### Results for point defects in crystals that contain barium: maximum gap near the Fermi level, maximum shift of a host atom, outward shift of the neighbours and maximum atomic spin moment

Using PBE in GPAW, we calculate the maximum gap near the Fermi level, maximum shift of a host atom, outward shift of the neighbours and maximum atomic spin moment for each of 10 point defects in crystals that contain barium. The table shows the values.

```
crystal      crystal structure                                            defect  max. gap near the Fermi level (eV)  max. shift of a host atom (Å)  mean outward shift of neighbours (Å)  max. spin moment of an atom (μB)
Ba2TiSnO6                Fm-3m               Ti-on-Ba antisite, cell of 30 atoms                               2.345                           0.61                                   0.0                             0.936
Ba4In2Te2S5             P4/mbm                      In vacancy, cell of 25 atoms                               1.383                           0.30                                  -0.2                             0.283
BaZnBO3F                   P-6                       B vacancy, cell of 27 atoms                               2.204                           1.21                                  -0.2                             0.256
BaSn2PbF8                    –  F vacancy (site 4 of 4), sheet, cell of 23 atoms                               2.640                           0.39                                  -0.4                             0.227
BaSrF4                  Pmn2_1                      Sr vacancy, cell of 23 atoms                               7.008                           0.50                                   0.2                             0.201
BaO                  rock salt                      Ba vacancy, cell of 31 atoms                               2.451                           0.26                                   0.3                             0.147
BaClF                   P4/nmm                      Ba vacancy, cell of 23 atoms                               6.042                           0.26                                   0.3                             0.142
BaS2                      C2/c                      Ba vacancy, cell of 23 atoms                               1.378                           0.16                                   0.1                             0.104
BaI2                     P-62m         I vacancy (4-fold site), cell of 26 atoms                               2.669                           0.30                                  -0.2                             0.025
BaCl2                     Pnma       Cl vacancy (12-fold site), cell of 23 atoms                               3.984                           0.16                                  -0.1                             0.022
```

Sorting the rows by maximum shift of a host atom shows that the maximum atomic spin moment mostly grows along with it, so a larger maximum shift of a host atom tends to mean a larger maximum atomic spin moment. The Sr vacancy in BaSrF4 and the In vacancy in Ba4In2Te2S5 go against this tendency. The maximum shift of a host atom of the Sr vacancy in BaSrF4 is larger (0.50 Å against 0.30 Å), yet its maximum atomic spin moment is smaller (0.201 μB against 0.283 μB).